Calculations with PBEsol in Quantum ESPRESSO gave the Grüneisen parameter, transverse speed of sound, linear thermal expansion coefficient at 300 K and mean nearest-neighbour distance of 9 crystals of three elements. The table below shows the results.

| crystal | structure | Grüneisen parameter at 300 K | transverse speed of sound (km/s) | linear thermal expansion at 300 K (×10⁻⁶/K) | mean nearest-neighbour distance (Å) |
|---|---|---|---|---|---|
| BaZrO3 | I4/mcm | 1.8 | 3.66 | 8.9 | 2.25 |
| Sc3InB | Pm-3m | 1.2 | 3.63 | 9.0 | 2.51 |
| HfNb3C4 | Pm-3m | 1.8 | 4.79 | 5.4 | 2.24 |
| RbKF2 | P4/mmm | 1.7 | 2.20 | 35.5 | 2.73 |
| CsK3Cl4 | Pm-3m | 1.7 | 1.89 | 39.3 | 3.23 |
| YHf2B6 | R-3m | 1.3 | 4.98 | 5.1 | 2.06 |
| Al3P2N | Cmc2_1 | 0.5 | 4.62 | 3.0 | 2.07 |
| HgZnTe2 | R3m | 0.7 | 1.58 | 7.0 | 2.70 |
| HgAs2O6 | P-31m | 1.2 | 2.33 | 8.4 | 1.92 |

The transverse speed of sound of YHf2B6 is 4.98 km/s. This is the highest value in the table. The transverse speed of sound of HgZnTe2 is the lowest, at 1.58 km/s. The table shows a tendency. The larger the mean nearest-neighbour distance, the lower the transverse speed of sound, in most cases. HfNb3C4 and HgAs2O6 are an exception. HfNb3C4 has the larger mean nearest-neighbour distance (2.24 Å against 1.92 Å). Yet its transverse speed of sound is higher, at 4.79 km/s against 2.33 km/s.